### Crystals that contain oxygen: minimum direct gaps

Below you'll find minimum direct gaps for 8 crystals that contain oxygen. These are calculated values. I used FLEUR with PBEsol. All crystal structures come from an earlier relaxation with PBE. The mean atomic mass column comes straight from the formula, not from the calculations.

```
crystal     structure  minimum direct gap (eV)  mean atomic mass (u)
BeO          wurtzite                    7.277                    13
Li8ZrO6           R-3                    5.084                    16
ZrO2           P2_1/c                    3.610                    41
La2LuAl3O9       Cmmm                    3.514                    45
Y2GaInO6        P-6m2                    2.400                    46
ZnSnO3            R32                    1.119                    46
HfO2             Pa-3                    4.272                    70
ScBi3O6         P-3m1                    1.355                    77
```

The largest minimum direct gap in the table belongs to BeO (7.277 eV). The smallest belongs to ZnSnO3 (1.119 eV). Crystals with a larger minimum direct gap mostly have a lower mean atomic mass. It's a tendency, not a rule. Compare HfO2 with La2LuAl3O9. HfO2 has a larger minimum direct gap (4.272 eV against 3.514 eV). Its mean atomic mass, though, is higher: 70 u against 45 u.